### Data for single layers that contain antimony: mean nearest-neighbour distance, energy above the bulk and band gap

Listed below are 9 single layers that contain antimony with their mean nearest-neighbour distance, energy above the bulk and band gap. All values were computed with rVV10 using VASP.

| crystal | mean nearest-neighbour distance (Å) | energy above the bulk (J/m²) | band gap (eV) |
|---|---|---|---|
| InSbSe3 | 2.82 | 0.40 | 0.7 |
| SnBiSbSe4 | 2.94 | 0.42 | 0.5 |
| ScSbSe3 | 2.76 | 0.45 | 1.2 |
| SnSb2Te4 | 3.12 | 0.45 | 0.6 |
| SbSe2 | 2.56 | 0.46 | 1.0 |
| GeSb2Se4 | 2.82 | 0.48 | 0.0 |
| GeSb2Te3Se | 2.97 | 0.52 | 0.6 |
| CdAgSb3 | 2.93 | 0.55 | 0.0 |
| SbS2 | 2.33 | 0.56 | 1.3 |

The energy above the bulk does not follow the mean nearest-neighbour distance in any consistent way here.